### Computed electron affinity, ionisation energy and band gap for films with (010) faces that contain tin

Here are the electron affinity, ionisation energy and band gap of 10 films with (010) faces that contain tin. None of these values is taken from experiment: each comes from my own PBE calculation in VASP 6.6.1. I took the crystal structures from earlier relaxations with PBEsol.

| crystal | crystal structure | film | electron affinity (eV) | ionisation energy (eV) | band gap (eV) |
|---|---|---|---|---|---|
| Si3Sn(010) | Fmm2 | 4.8 Å, H-capped | 3.911 | 4.970 | 1.059 |
| GeSnSb2Te5(010) | Cm | 12.2 Å | 3.955 | 4.453 | 0.497 |
| SiSn(010) | Cm | 8.4 Å, H-capped | 3.573 | 4.573 | 1.000 |
| Ge2SnTe3(010) | Cm | 4.2 Å | 3.896 | 4.347 | 0.451 |
| Ge3Sn3Te3SeS2(010) | Cm | 18.6 Å | 4.004 | 4.529 | 0.525 |
| SiGeSnN4(010) | P2_1/m | 7.8 Å | 5.386 | 5.681 | 0.296 |
| SnPb2TeSe2(010) | Imm2 | 9.3 Å | 3.737 | 4.183 | 0.446 |
| CuAgSnSe3(010) | Cm | 6.2 Å | 4.843 | 5.006 | 0.163 |
| Si4GeSn(010) | Imm2 | 8.0 Å, H-capped | 3.618 | 4.484 | 0.866 |
| Ge2SnC3(010) | Imm2 | 20.0 Å, H-capped | 2.698 | 4.234 | 1.536 |

I find the largest band gap for Ge2SnC3(010) (1.536 eV) and the smallest for CuAgSnSe3(010) (0.163 eV). In most cases, the crystal with the larger band gap has the smaller electron affinity.

I note an exception in Ge3Sn3Te3SeS2(010) and SnPb2TeSe2(010): Ge3Sn3Te3SeS2(010) has the larger band gap (0.525 eV, against 0.446 eV for SnPb2TeSe2(010)), while its electron affinity of 4.004 eV is larger than the 3.737 eV of SnPb2TeSe2(010). Averaged over the 3 crystals that contain selenium, the band gap is 0.378 eV. The remaining crystals average 0.815 eV.